Listed below are 18 crystals that contain gallium together with their mean nearest-neighbour distance and density. These values were obtained from calculations with PBE performed in GPAW. Unlike the other columns, the mean atomic mass was derived from the formula of each crystal rather than calculated. PBE usually gives volumes slightly larger than measured ones, and therefore densities that are slightly too low.

| crystal | structure | mean atomic mass (u) | mean nearest-neighbour distance (Å) | density (g/cm³) |
|---|---|---|---|---|
| Ta3Nb3Ga4 | Amm2 | 110.0 | 2.59 | 10.792 |
| GaIn3Pt2 | P-4m2 | 134.1 | 2.74 | 10.372 |
| GaTe | rock salt | 98.7 | 2.95 | 6.380 |
| TaGaSe4 | Cmmm | 94.4 | 2.54 | 6.355 |
| Al2GaBi3 | P3m1 | 125.1 | 2.78 | 6.245 |
| ZnGa2 | P4/mmm | 68.3 | 2.68 | 6.205 |
| Ga3Sn | Cm | 82.0 | 2.61 | 5.866 |
| GaB2Sb3 | P3m1 | 76.1 | 2.34 | 5.808 |
| GaInBiI | P6_3mc | 130.1 | 2.88 | 5.736 |
| CaGa5 | F-43m | 64.8 | 2.96 | 5.169 |
| Ti2AlGa | Pmmm | 48.1 | 2.81 | 4.989 |
| AlGa2Sb3 | Cm | 88.6 | 2.69 | 4.913 |
| AlGa2SbAs2 | Imm2 | 73.0 | 2.52 | 4.695 |
| CaGaSnH | P3m1 | 57.4 | 2.19 | 4.591 |
| AlGa | R-3m | 48.4 | 2.87 | 4.559 |
| La2TiGaS6 | Fm-3m | 58.8 | 2.57 | 4.548 |
| Al5GaPN5 | P3m1 | 25.5 | 1.96 | 3.479 |
| Li3Ga | Fm-3m | 22.6 | 2.76 | 2.314 |

The density ranged from 2.314 g/cm³ for Li3Ga to 10.792 g/cm³ for Ta3Nb3Ga4. A tendency was apparent for the density to be higher in crystals whose mean atomic mass was higher. This did not hold for GaInBiI and TaGaSe4. The mean atomic mass of GaInBiI, 130.1 u, exceeded that of TaGaSe4, 94.4 u, but the density of GaInBiI was lower, at 5.736 g/cm³ against 6.355 g/cm³. Because the volume per atom of GaInBiI (37.67 Å³) exceeded that of TaGaSe4 (24.67 Å³), GaInBiI had the lower density in spite of its heavier atoms.